# A computational survey of effective hole mass, minimum direct gap and formation energy in crystals that contain chlorine

This table collects PBEsol results for the effective hole mass, minimum direct gap and formation energy of 20 crystals that contain chlorine. I performed the calculations with VASP 6.6.1. The mean atomic mass is taken from the formula of each crystal and does not come from the computations.

| crystal | hole mass (mₑ) | minimum direct gap (eV) | mean atomic mass (u) | formation energy (eV/atom) |
|---|---|---|---|---|
| Li5AgCl6 (P-3m1) | 3.443 | 3.41 | 29.6 | -1.625 |
| K5PS4Cl2 (Amm2) | 2.614 | 2.79 | 35.5 | -1.294 |
| LaB2ClO4 (P-1) | 2.308 | 4.64 | 32.5 | -2.795 |
| Cs2TeI3Cl3 (R3m) | 1.528 | 2.04 | 97.8 | -1.186 |
| Na2TeBr3Cl3 (R3m) | 1.504 | 2.36 | 57.7 | -1.038 |
| ZnCl2 (Pna2_1) | 1.355 | 4.01 | 45.4 | -1.164 |
| Cs3Sb2Cl9 (P321) | 0.907 | 2.22 | 68.7 | -1.482 |
| BaAlGaCl2O3 (P-62c) | 0.882 | 3.17 | 44.1 | -2.338 |
| Rb2SeI3Cl3 (R3m) | 0.869 | 1.48 | 81.9 | -1.020 |
| LiInCl2 (P4/mmm) | 0.781 | 2.58 | 48.2 | -1.153 |
| Cs2HfI3Cl3 (R3m) | 0.675 | 2.47 | 103.5 | -1.762 |
| SrLa2P2Cl2 (Cc) | 0.673 | 1.06 | 71.2 | -1.791 |
| Ca10As5Br4Cl (R-3m) | 0.540 | 1.48 | 56.5 | -1.627 |
| Sr10As5Br4Cl (R-3m) | 0.539 | 1.31 | 80.3 | -1.653 |
| Cs2AgSbCl6 (Fm-3m) | 0.368 | 2.26 | 70.8 | -1.343 |
| Cs2BaSnBr5Cl (Amm2) | 0.337 | 1.89 | 95.7 | -1.736 |
| In3Br2Cl (P-6m2) | 0.210 | 0.86 | 90.0 | -0.691 |
| Cs2Pb2IBr2Cl3 (Pmm2) | 0.199 | 1.52 | 107.3 | -1.421 |
| Cs2Pb2BrCl5 (Cmmm) | 0.194 | 1.88 | 93.7 | -1.518 |
| Cs2GeSnCl6 (P4/m) | 0.064 | 0.50 | 67.0 | -1.431 |

The formation energy ranges from -2.795 eV/atom for LaB2ClO4 to -0.691 eV/atom for In3Br2Cl. Sorting the crystals by formation energy reveals no clear pattern in the minimum direct gap. Li5AgCl6 and Sr10As5Br4Cl have nearly the same formation energy (-1.625 eV/atom and -1.653 eV/atom) but clearly different minimum direct gaps (3.41 eV and 1.31 eV).

Calculations of this type leave open whether each crystal can be made. Several of them are known only on paper.